In this example we computed the mean nearest-neighbour distance and band gap of 7 films that contain zinc. Every calculation used PBEsol and was run in the unnamed plane-wave code.

| crystal | crystal structure | film | mean nearest-neighbour distance (Å) | band gap (eV) |
|---|---|---|---|---|
| ZnAl4Ni(100) | I422 | 12.1 Å | 2.443 | 0.00 |
| ZnSiSb2(11-20) | R3m | 6.4 Å | 2.552 | 0.00 |
| ZnCu(11-20) | R-3m | 5.3 Å | 2.460 | 0.00 |
| ZnCdO2(11-20) | P3m1 | 5.1 Å | 1.950 | 1.13 |
| Mg2Zn3CdO6(10-10) | P31m | 5.0 Å | 1.920 | 1.86 |
| Zn2Cd2HgS5(11-20) | R3m | 6.0 Å | 2.371 | 1.89 |
| Zn4Se3S(11-20) | R3m | 5.9 Å | 2.347 | 2.02 |

The largest mean nearest-neighbour distance in the table belonged to ZnSiSb2(11-20), with 2.552 Å, and the smallest to Mg2Zn3CdO6(10-10), with 1.920 Å. Next we compared the mean nearest-neighbour distance with the band gap. Crystals with a larger mean nearest-neighbour distance mostly had a smaller band gap, though not in every case. The trend did not hold for every pair. Zn2Cd2HgS5(11-20) had the larger mean nearest-neighbour distance (2.371 Å against 1.950 Å), yet its band gap (1.89 eV) was larger than that of ZnCdO2(11-20) (1.13 eV).